## Calculated distance to the site's neighbours and density of states near the Fermi level of point defects in crystals that contain gold

For 8 point defects in crystals that contain gold, the distance to the site's neighbours and density of states near the Fermi level below were calculated with PBEsol using GPAW.

| crystal | crystal structure | defect | mean distance to neighbours (Å) | DOS within 0.4 eV of the Fermi level (states/eV per atom) |
|---|---|---|---|---|
| CuAu | P4/mmm | 25% Ag | 2.7779 | 0.286 |
| AgAu2 | Immm | 25% Ga | 2.8749 | 0.291 |
| Ga4In2Au3 | P-3m1 | 6.25% Zn | 2.8845 | 0.327 |
| Ag2AuSn | P3m1 | 25% Cd | 3.1052 | 0.327 |
| AuSn4 | Ccce | 25% Pt | 2.7935 | 0.407 |
| Cu2AuBi3 | P-3m1 | 25% Li | 2.8610 | 0.443 |
| TiAu4 | I4/m | 16.7% V | 2.8564 | 0.545 |
| Ti3Au | Pm-3n | Ag-doped, cell of 32 atoms | 2.8326 | 1.109 |

The density of states near the Fermi level ranges from 0.286 states/eV per atom for CuAu with 25% Ag to 1.109 states/eV per atom for Ag-doped Ti3Au. No clear link between distance to the site's neighbours and density of states near the Fermi level appears here.